## Distance to the site's neighbours and change in volume per atom of point defects in crystals that contain nitrogen

The 11 point defects in crystals that contain nitrogen in the table are listed with their distance to the site's neighbours and change in volume per atom. These were obtained from calculations with r2SCAN in VASP 6.6.1.

```
crystal  crystal structure                      defect  mean distance to neighbours (Å)  change in volume (%)
CuPN2                I-42d  Ge-doped, cell of 32 atoms                            2.164                 6.029
Ta3CN2                Amm2                    16.7% Bi                            2.457                 5.493
Ti3CN2               P-3m1                    16.7% Hf                            2.231                 3.842
HfN              rock salt                    12.5% Cd                            2.345                 2.109
SiGe5N8                 Pm                     6.25% O                            1.891                 1.660
VRuCN                 P3m1   W-doped, cell of 32 atoms                            2.084                 1.238
ScN               P6_3/mmc   C-doped, cell of 32 atoms                            2.219                 0.798
ZrHf3N4               Pmmm                     6.25% C                            2.250                 0.519
TaMoN2               P-3m1                     5.56% C                            2.199                 0.317
NbN                WC type                    5.56% Zn                            2.307                -0.268
GaN              rock salt                      25% Co                            2.088                -3.353
```

The change in volume per atom ranges from -3.353 % for GaN with 25% Co to 6.029 % for Ge-doped CuPN2. Between the distance to the site's neighbours and the change in volume per atom there is no clear relation in this data. The distance to the site's neighbours is almost equal for W-doped VRuCN and GaN with 25% Co, at 2.084 Å and 2.088 Å. Their change in volume per atom differs clearly: 1.238 % against -3.353 %.